All values in the following table come from PBEsol calculations in Quantum ESPRESSO 7.5 and give the distance to the site's neighbours and change in volume per atom of 14 point defects in crystals that contain lead.

```json
[
  {"crystal": "Si5PbC6", "crystal structure": "P3m1", "defect": "16.7% N", "mean distance to neighbours (Å)": 1.841, "change in volume (%)": 7.19},
  {"crystal": "Na2CdPb", "crystal structure": "F-43m", "defect": "Bi-doped, cell of 32 atoms", "mean distance to neighbours (Å)": 3.337, "change in volume (%)": 2.70},
  {"crystal": "Ni3Pb2S2", "crystal structure": "R-3m", "defect": "Mg-doped, cell of 28 atoms", "mean distance to neighbours (Å)": 2.345, "change in volume (%)": 2.54},
  {"crystal": "BaPbS2", "crystal structure": "R-3m", "defect": "Sb-doped, cell of 28 atoms", "mean distance to neighbours (Å)": 3.200, "change in volume (%)": 1.77},
  {"crystal": "Li2CdPb", "crystal structure": "Heusler", "defect": "Mg-doped, cell of 32 atoms", "mean distance to neighbours (Å)": 2.972, "change in volume (%)": 0.27},
  {"crystal": "Ge3Pb", "crystal structure": "P-4m2", "defect": "Sb-doped, cell of 32 atoms", "mean distance to neighbours (Å)": 2.674, "change in volume (%)": 0.18},
  {"crystal": "Ba2HfPbO6", "crystal structure": "P4/mmm", "defect": "Sb-doped, cell of 40 atoms", "mean distance to neighbours (Å)": 2.021, "change in volume (%)": -0.17},
  {"crystal": "Sn4PbTe4S", "crystal structure": "I4/mmm", "defect": "25% Sb", "mean distance to neighbours (Å)": 3.104, "change in volume (%)": -0.18},
  {"crystal": "Ti3Pb", "crystal structure": "P6_3/mmc", "defect": "16.7% Mg, +1.2% biaxial strain in the (0001) plane", "mean distance to neighbours (Å)": 2.941, "change in volume (%)": -0.20},
  {"crystal": "Zr5Pb3", "crystal structure": "P6_3/mcm", "defect": "10% Hf", "mean distance to neighbours (Å)": 2.974, "change in volume (%)": -0.31},
  {"crystal": "Pb2SeS", "crystal structure": "R-3m", "defect": "25% P", "mean distance to neighbours (Å)": 2.907, "change in volume (%)": -1.46},
  {"crystal": "Pb4SeS3", "crystal structure": "R-3m", "defect": "6.25% Au", "mean distance to neighbours (Å)": 2.849, "change in volume (%)": -1.60},
  {"crystal": "PbTe", "crystal structure": "rock salt", "defect": "25% Sb", "mean distance to neighbours (Å)": 3.193, "change in volume (%)": -2.36},
  {"crystal": "Ag5Pb2O6", "crystal structure": "P-31m", "defect": "25% As", "mean distance to neighbours (Å)": 1.891, "change in volume (%)": -2.98}
]
```

Looking at the distance to the site's neighbours, the values span from 1.841 Å for Si5PbC6 with 16.7% N to 3.337 Å for Bi-doped Na2CdPb. No clear trend links the change in volume per atom to the distance to the site's neighbours in the data shown here.